## Densities for crystals of space group Pmm2

For 12 crystals of space group Pmm2 I ran PBE+D3(BJ) calculations in VASP. The table shows the resulting densities. I didn't compute the mean atomic mass. It is simply worked out from the formula.

| crystal | mean atomic mass (u) | density (g/cm³) |
|---|---|---|
| Sr2ZrGeO6 | 43.5 | 5.587 |
| HfNbGe2O8 | 45.4 | 7.083 |
| FeCuPCl | 46.5 | 4.377 |
| V2WMoS8 | 53.2 | 5.247 |
| AlBiO3 | 56.8 | 7.688 |
| VWMo2S8 | 56.9 | 5.557 |
| ZnCdSn2O4 | 59.9 | 5.856 |
| NbReSn2S8 | 64.4 | 5.278 |
| TaReSn2S8 | 71.8 | 5.840 |
| TaW2SnS8 | 77.0 | 6.729 |
| TaReW2Se8 | 113.9 | 9.554 |
| BaPbPI | 125.6 | 4.486 |

I can't see any clear relation between the mean atomic mass and the density in this table. The mean atomic mass of AlBiO3 (56.8 u) is very close to that of VWMo2S8 (56.9 u). Their density is not: I get 7.688 g/cm³ and 5.557 g/cm³.